We calculated the band gap, electron affinity and ionisation energy of 13 single layers with TPSS in VASP, and the table summarizes the results. Structural relaxation was done beforehand with PBEsol.

```
crystal  band gap (eV)  electron affinity (eV)  ionisation energy (eV)
WMoO4             1.17                     5.4                   6.564
Hf4SeS7           1.07                     5.2                   6.239
PbSeO3            1.21                     5.1                   6.322
BiPS3             0.84                     4.8                   5.616
PtSnS4            1.39                     4.8                   6.149
As2S3             1.13                     4.3                   5.469
As2Se3            0.83                     4.3                   5.149
Bi2S3             1.64                     4.3                   5.910
BiSbS3            1.57                     4.3                   5.843
GaBiS3            1.90                     4.2                   6.071
As2Te3            0.67                     4.0                   4.711
In2S3             1.97                     4.0                   5.929
PbS               1.74                     2.6                   4.353
```

WMoO4 has the highest ionisation energy in the table (6.564 eV), and PbS the lowest (4.353 eV). The electron affinity and the ionisation energy tend to go together in this table: a larger electron affinity usually comes with a higher ionisation energy. Compare BiPS3 with GaBiS3. Although BiPS3 has the larger electron affinity (4.8 eV versus 4.2 eV), its ionisation energy of 5.616 eV is lower than the 6.071 eV of GaBiS3. Of the crystals in the table, 3 contain arsenic. Their mean ionisation energy is 5.110 eV, while the others average 5.900 eV.